### Substitution energy and distance to the site's neighbours of bismuth-doped crystals that contain sulfur

The table lists substitution energy and distance to the site's neighbours for 18 bismuth-doped crystals that contain sulfur, calculated with r2SCAN+D3(BJ) in the unnamed code.

| crystal | crystal structure | defect | substitution energy (eV) | mean distance to neighbours (Å) |
|---|---|---|---|---|
| As2S3 | P2_1/c | Bi-doped, cell of 40 atoms | -0.3 | 2.5828 |
| Pt4Te7S | P3m1 | Bi-doped, cell of 36 atoms | -0.1 | 2.7581 |
| Sb2AsS2 | C2/m | Bi-doped, cell of 30 atoms | 0.3 | 2.8576 |
| BaAu2SnS4 | C222_1 | Bi-doped, cell of 32 atoms | 1.4 | 2.6604 |
| Zr2TeSe2S | P3m1 | Bi-doped, cell of 48 atoms | 1.4 | 3.2216 |
| VPt3S8 | P-3m1 | Bi-doped, cell of 36 atoms | 1.6 | 2.6429 |
| CdSbS2Br | C2/m | Bi-doped, cell of 30 atoms | 1.8 | 2.8341 |
| Ta2W2TeS7 | P3m1 | Bi-doped, cell of 36 atoms | 2.5 | 3.1036 |
| TaS2 | R-3m | Bi-doped, cell of 24 atoms | 2.6 | 2.9461 |
| WSeS | P-6m2 | Bi-doped, cell of 24 atoms | 2.6 | 2.8590 |
| Cu2ZnSnS4 | I-4 | Bi-doped, cell of 32 atoms | 2.6 | 2.6479 |
| Ga3Se2S | P3m1 | Bi-doped, cell of 36 atoms | 2.7 | 2.6454 |
| SiS2 | P2_1/c | Bi-doped, cell of 36 atoms | 2.9 | 2.5851 |
| In2S3 | R-3c | Bi-doped, cell of 30 atoms | 3.1 | 2.9268 |
| GaS | R-3m | Bi-doped, cell of 52 atoms | 3.1 | 2.6275 |
| HfS3 | P2_1/m | Bi-doped, cell of 32 atoms | 4.5 | 2.9253 |
| MoS2 | R3m | Bi-doped, cell of 36 atoms | 6.0 | 2.6644 |
| WMoSeS3 | P3m1 | Bi-doped, cell of 24 atoms | 6.0 | 2.6240 |

A plot of substitution energy against distance to the site's neighbours for these crystals would show scatter rather than a trend. Although Bi-doped GaS and Bi-doped WMoSeS3 almost match in distance to the site's neighbours, at 2.6275 Å and 2.6240 Å, their substitution energies differ clearly, at 3.1 eV and 6.0 eV. The defects are neutral, and their energies are for atoms exchanged with the pure elements.